The following table gives surface energy and electron affinity for 12 films with (100) faces. The values were obtained from PBEsol calculations performed with VASP.

```
crystal         crystal structure    film  surface energy (J/m²)  electron affinity (eV)
Sc2TeSe2(100)               I-4m2   8.2 Å                    0.4                    5.15
In5As2P3(100)               I-4m2   4.2 Å                    0.5                    3.64
ZrSeO(100)                 P4/nmm   3.6 Å                    0.5                    4.40
Al4BSb5(100)                 Imm2   4.2 Å                    0.5                    3.92
AlH3(100)                    Pnnm   8.1 Å                    0.7                    2.98
Ga2AsP(100)                Pmn2_1   7.9 Å                    0.8                    4.14
GaIn4As5(100)                 I-4  14.2 Å                    0.8                    3.99
ZrTiO4(100)                    C2   9.7 Å                    1.0                    4.56
CaLi2SiO4(100)              I-42m   7.6 Å                    1.1                    3.24
CaMnO3(100)                  Pnma  10.6 Å                    1.1                    5.13
GaAl3N4(100)               Pmn2_1   7.8 Å                    2.3                    3.29
SiGeO4(100)                Pmn2_1   4.2 Å                    2.4                    6.94
```

Among the crystals listed, SiGeO4(100) has the highest surface energy (2.4 J/m²) and Sc2TeSe2(100) the lowest (0.4 J/m²). No clear relation between electron affinity and surface energy is evident in this table. Although their electron affinity is almost equal, at 3.24 eV for CaLi2SiO4(100) and 3.29 eV for GaAl3N4(100), the two differ markedly in surface energy: 1.1 J/m² against 2.3 J/m².